The table below lists the lattice parameter c, volume per atom, net spin moment per atom and formation energy of 12 crystals of space group P-6 that contain phosphorus, all calculated with PBE in VASP.

```
crystal       c (Å)  volume per atom (Å³)  net moment per atom (μB)  formation energy (eV/atom)
Lu2Ni12P7     3.649                 12.19                     0.000                       -0.77
K2Fe12P7      3.617                 12.56                     0.514                       -0.31
Sc2Ni12P7     3.595                 11.94                     0.000                       -0.76
Zr2Ni12P7     3.588                 11.95                     0.000                       -0.75
Hf2Ni12P7     3.569                 11.88                     0.000                       -0.71
Ti2Fe12P7     3.542                 11.28                     0.053                       -0.69
Nb2Co12P7     3.518                 11.40                     0.355                       -0.66
Mn8Ni6P7      3.425                 11.86                     0.866                       -0.50
Zn2Co12Sb3P4  3.420                 12.99                     0.074                       -0.24
Cr2Ni12P7     3.418                 11.50                     0.190                       -0.48
Ca2V12As4P3   3.406                 14.78                     0.000                       -0.64
Fe6AsP2       3.404                 11.58                     1.020                       -0.35
```

Taking the 3 crystals that contain iron as one group, their mean net spin moment per atom comes to 0.529 μB, against 0.165 μB for all other crystals in the table. On the whole, the net spin moment per atom follows the formation energy, with crystals of higher formation energy mostly showing a larger net spin moment per atom. A counterexample is provided by Zn2Co12Sb3P4, whose formation energy of -0.24 eV/atom is higher than the -0.50 eV/atom of Mn8Ni6P7, while its net spin moment per atom of 0.074 μB is smaller than that of Mn8Ni6P7, which is 0.866 μB.